# Computed minimum direct gaps for crystals that contain hafnium

For 10 crystals that contain hafnium, the table gives the minimum direct gaps obtained from HSE06 calculations in VASP. Structures used here come from an earlier relaxation with rev-vdW-DF2. The mean atomic mass is not a calculated result but follows from the formula.

```
crystal       structure  minimum direct gap (eV)  mean atomic mass (u)
Hf5Se7S3           P3m1                     1.95                 102.8
HfPtSe4          P2_1/m                     1.17                 114.9
ZrHfSnSe6          P3m1                     1.62                  95.8
HfS2          CdI2 type                     2.73                  80.9
HfSnSeS3           P3m1                     2.29                  78.7
HfSn2Se6          P-3m1                     1.53                  98.9
HfSeS              P3m1                     2.40                  96.5
MgHf2GeO6            R3                     4.08                  55.0
ZrHf2S6           P-3m1                     2.42                  71.2
Hf2PtSn2Se10       P3m1                     1.53                 105.3
```

Taken over the whole table, a lower mean atomic mass is mostly found together with a larger minimum direct gap. With a minimum direct gap of 1.95 eV, Hf5Se7S3 exceeds ZrHfSnSe6 (1.62 eV) in this respect, yet the mean atomic mass of Hf5Se7S3, 102.8 u, is higher than that of ZrHfSnSe6, 95.8 u. Averaged over the 7 crystals that contain selenium, the minimum direct gap comes to 1.78 eV. For the others the mean is 3.08 eV.